The table that follows reports the surface energy, work function and density of states near the Fermi level of 19 films with (010) faces, each calculated with PBE in Quantum ESPRESSO.

```
crystal        crystal structure    film  surface energy (J/m²)  work function (eV)  DOS within 0.2 eV of the Fermi level (states/eV per atom)
ZrTiW2C4(010)               C2/m   7.8 Å                    2.9               3.849                                                        0.5
TaW(010)                    Cmmm  11.5 Å                    2.7               4.768                                                        0.8
MnIrSi(010)                 Pnma   3.9 Å                    2.1               4.633                                                        0.8
NbV(010)                    Cmmm  13.9 Å                    2.1               4.462                                                        1.4
NiSi(010)                   Pnma   5.1 Å                    1.8               4.621                                                        0.4
WSiGe(010)                  Cmcm   8.1 Å                    1.8               4.366                                                        0.6
ZrTa2C3(010)                Pmmn   4.6 Å                    1.7               3.145                                                        0.3
Zr2HfCN2(010)               Immm   4.6 Å                    1.6               2.550                                                        0.5
TiTaSi2(010)                Immm   9.1 Å                    1.4               3.888                                                        0.6
PdPtSi2(010)              P2_1/m   3.6 Å                    1.1               4.963                                                        0.6
Al6Co(010)                  Immm   3.8 Å                    1.1               4.205                                                        0.5
PtRhO4(010)                 Cmmm   6.5 Å                    0.9               6.639                                                        0.7
Ca2GeSn(010)                Amm2   4.7 Å                    0.8               2.922                                                        1.1
CrNiTe2(010)                Imm2   5.7 Å                    0.8               4.677                                                        0.8
NaLaGa8(010)                C2/m   8.9 Å                    0.6               3.890                                                        0.4
PdBi2(010)                  C2/m   6.5 Å                    0.5               4.143                                                        0.5
CaSb2(010)                P2_1/m   4.3 Å                    0.5               4.090                                                        0.9
SrPb(010)                   Cmcm   6.2 Å                    0.3               2.334                                                        0.4
InSb(010)                   Pmmn  12.2 Å                    0.2               4.210                                                        0.6
```

Among these crystals, ZrTiW2C4(010) has the highest surface energy at 2.9 J/m², while InSb(010) has the lowest at 0.2 J/m². The work function does not follow the surface energy in any evident way across this set.